# Calculated maximum gap near the Fermi level, defect formation energy and maximum shift of a host atom for point defects in crystals that contain fluorine

We calculated the maximum gap near the Fermi level, defect formation energy and maximum shift of a host atom of 12 point defects in crystals that contain fluorine with r2SCAN in the unnamed plane-wave code. The table gives the values.

| crystal | crystal structure | defect | max. gap near the Fermi level (eV) | defect formation energy (eV) | max. shift of a host atom (Å) |
|---|---|---|---|---|---|
| LaOF | R-3m | F vacancy, cell of 23 atoms | 3.0 | 6.675 | 0.024 |
| K2SiF6 | Fm-3m | F vacancy, cell of 35 atoms | 5.1 | 6.620 | 0.057 |
| SrCa2F6 | I4/mmm | F vacancy (10-fold site), cell of 35 atoms | 5.8 | 6.949 | 0.062 |
| KNiF3 | cubic perovskite | F vacancy, cell of 39 atoms | 1.5 | 5.787 | 0.087 |
| Cs2SiF6 | Fm-3m | Cs vacancy, cell of 35 atoms | 8.2 | 7.851 | 0.088 |
| RbBe2BO3F2 | R32 | B vacancy, cell of 35 atoms | 4.7 | 12.195 | 0.089 |
| CaZnBiF | P4/nmm | Ca-on-Zn antisite, cell of 32 atoms | 0.6 | −0.829 | 0.147 |
| Cs3RbF4 | Pm-3m | F vacancy (next to 4 Cs and 2 Rb), cell of 31 atoms | 4.8 | 6.242 | 0.173 |
| MgZn3F8 | Immm | F vacancy (site 1 of 3), cell of 35 atoms | 3.1 | 6.134 | 0.187 |
| Cs2PtCl3F3 | Fmm2 | Cl vacancy (site 2 of 2), cell of 35 atoms | 1.7 | 2.074 | 0.188 |
| KBe2BO3F2 | R32 | Be vacancy, cell of 35 atoms | 6.1 | 10.923 | 0.361 |
| RbAsF6 | R-3 | O interstitial, cell of 25 atoms | 4.6 | 2.523 | 0.913 |

The maximum gap near the Fermi level ranged from 0.6 eV for the Ca-on-Zn antisite in CaZnBiF to 8.2 eV for the Cs vacancy in Cs2SiF6, so these two crystals had the smallest and the largest maximum gap near the Fermi level in the set. Across the table, the defect formation energy was generally higher for crystals whose maximum gap near the Fermi level was larger. Comparing the F vacancy in SrCa2F6 with the B vacancy in RbBe2BO3F2 went against the tendency: the maximum gap near the Fermi level of the F vacancy in SrCa2F6 was larger (5.8 eV against 4.7 eV), yet its defect formation energy was lower (6.949 eV against 12.195 eV). Likewise, the F vacancy in LaOF had a defect formation energy of 6.675 eV while the F vacancy in Cs3RbF4 had one of 6.242 eV, which was lower, even though the F vacancy in Cs3RbF4 had the larger maximum gap near the Fermi level (4.8 eV against 3.0 eV).

We considered neutral defects only, and their energies assumed that atoms were exchanged with the pure elements.